The following table presents the surface energy and band gap of 15 films with (100) faces that contain oxygen, as calculated with PBE using the unnamed plane-wave code.

```
crystal         crystal structure    film  surface energy (J/m²)  band gap (eV)
HfO2(100)                  Pca2_1  10.6 Å                   1.15          4.135
ScPO4(100)                    I-4  11.4 Å                   0.84          2.758
HfWO4(100)                    P-1  15.0 Å                   1.64          0.000
TiSiO4(100)                  Cmmm  15.7 Å                   0.61          0.947
IrO2(100)                  rutile  11.3 Å                   1.92          0.000
SiO2(100)                  rutile   6.4 Å                   0.95          4.596
Sr2NiMoO6(100)               I4/m  11.1 Å                   0.89          0.191
Al2O3(100)                   C2/m   5.8 Å                   0.56          4.202
HfNbO4(100)                  Pmmn   5.4 Å                   1.22          0.000
Ba2PdO3(100)                 Immm   5.8 Å                   1.14          0.000
RuWO4(100)                   Cmmm  13.6 Å                   1.17          0.000
MgZnO2(100)                  Cmmm  15.7 Å                   2.69          0.000
SnSiO4(100)               P-42_1m  11.3 Å                   0.71          1.913
TiRuO4(100)               P-42_1m   4.7 Å                   1.10          0.000
Rb2SnO2(100)           P2_12_12_1  11.8 Å                   0.09          1.938
```

The surface energy ranges from 0.09 J/m² for Rb2SnO2(100) to 2.69 J/m² for MgZnO2(100). As a rule, though with some deviations, the crystals whose surface energy is higher are those whose band gap is smaller. HfO2(100) and TiSiO4(100) do not follow the tendency. The surface energy is 1.15 J/m² for HfO2(100) and 0.61 J/m² for TiSiO4(100), so higher for HfO2(100), while the band gap of HfO2(100) (4.135 eV) is larger than that of TiSiO4(100) (0.947 eV).